We calculate the net spin moment per atom and mean nearest-neighbour distance of 10 crystals of four elements with rev-vdW-DF2 in VASP 6.6.1, and the table below gives the results.

| crystal | structure | net moment per atom (μB) | mean nearest-neighbour distance (Å) |
|---|---|---|---|
| Mn2CN2O2 | C2/m | 0.00 | 1.593 |
| CrTl2Fe3Se4 | P-4m2 | 0.30 | 2.551 |
| V2WMoS8 | P-6m2 | 0.12 | 2.381 |
| CoC2S2N2 | C2/m | 0.14 | 1.406 |
| FeBPN | P-6m2 | 0.34 | 1.820 |
| InFePI | P4mm | 0.37 | 2.567 |
| Cr2GePbO6 | P4mm | 0.40 | 1.912 |
| VWMo2S8 | P-6m2 | 0.06 | 2.396 |
| Sc2CoIrO6 | P4mm | 0.04 | 1.979 |
| Re3WTe5Se3 | P3m1 | 0.04 | 2.640 |

Of all entries, Re3WTe5Se3 shows the largest mean nearest-neighbour distance (2.640 Å) and CoC2S2N2 the smallest mean nearest-neighbour distance (1.406 Å). We find no clear link between net spin moment per atom and mean nearest-neighbour distance here.